**Crystals of two elements: Debye temperature, density and Poisson's ratio**

Here are 11 crystals of two elements with their Debye temperature, density and Poisson's ratio. These values come from PET-OMAD-S calculations run in UPET. The mean atomic mass is listed for reference. It is fixed by the composition, not computed.

| crystal | structure | elastic Debye temperature (K) | density (g/cm³) | mean atomic mass (u) | Poisson's ratio |
|---|---|---|---|---|---|
| HgS | zinc blende | 154 | 7.63 | 116 | 0.390 |
| Li3Ga2 | R-3m | 389 | 3.63 | 32 | 0.187 |
| Ag5Pt3 | R-3m | 253 | 14.76 | 141 | 0.356 |
| SiAs2 | Pa-3 | 393 | 5.39 | 59 | 0.244 |
| Hf3Pt4 | I4/mmm | 245 | 17.73 | 188 | 0.323 |
| SrLa | P4/mmm | 124 | 4.55 | 113 | 0.318 |
| Al2Mo | CdI2 type | 505 | 5.57 | 50 | 0.285 |
| Nb3C2 | P4/mbm | 571 | 8.52 | 61 | 0.288 |
| GaP | rock salt | 324 | 5.08 | 50 | 0.336 |
| LiAg2 | CdI2 type | 260 | 7.70 | 74 | 0.309 |
| BaHg | CsCl type | 134 | 8.17 | 169 | 0.276 |

The Debye temperature ranges from 124 K for SrLa up to 571 K for Nb3C2. Looking down the columns, crystals with a higher Debye temperature usually show a lower mean atomic mass. Hf3Pt4 and SrLa go against the trend. The Debye temperature is higher for Hf3Pt4 (245 K versus 124 K), but the mean atomic mass of Hf3Pt4 (188 u) is higher than that of SrLa (113 u).